### Table of elastic constant C13 and mean nearest-neighbour distance for crystals that contain magnesium

SevenNet was used with SevenNet-0 for all entries. The table holds elastic constant C13 and mean nearest-neighbour distance. It covers 10 crystals that contain magnesium.

| crystal | C13 (GPa) | mean nearest-neighbour distance (Å) |
|---|---|---|
| MgCdSe2 (P-4m2) | 38 | 2.6244 |
| Mg5SeS4 (I4/mmm) | 52 | 2.5907 |
| Mg4CuS5 (I4/mmm) | 49 | 2.5384 |
| Mg4TeSeS2 (R3m) | 28 | 2.5365 |
| Mg3HgSeS3 (P3m1) | 32 | 2.5133 |
| MgZn2CdS4 (P3m1) | 40 | 2.3997 |
| MgTiO3 (R32) | 104 | 1.9897 |
| MgCo7O8 (P3m1) | 81 | 1.9850 |
| MgGeO3 (R32) | 91 | 1.9501 |
| MgSiN2 (I-42d) | 149 | 1.8498 |

The elastic constant C13 tends to go against the mean nearest-neighbour distance. Crystals whose mean nearest-neighbour distance is larger mostly have an elastic constant C13 that is lower. An exception is Mg5SeS4 compared with Mg3HgSeS3. Its mean nearest-neighbour distance is larger: 2.5907 Å versus 2.5133 Å. Its elastic constant C13 is higher: 52 GPa versus 32 GPa.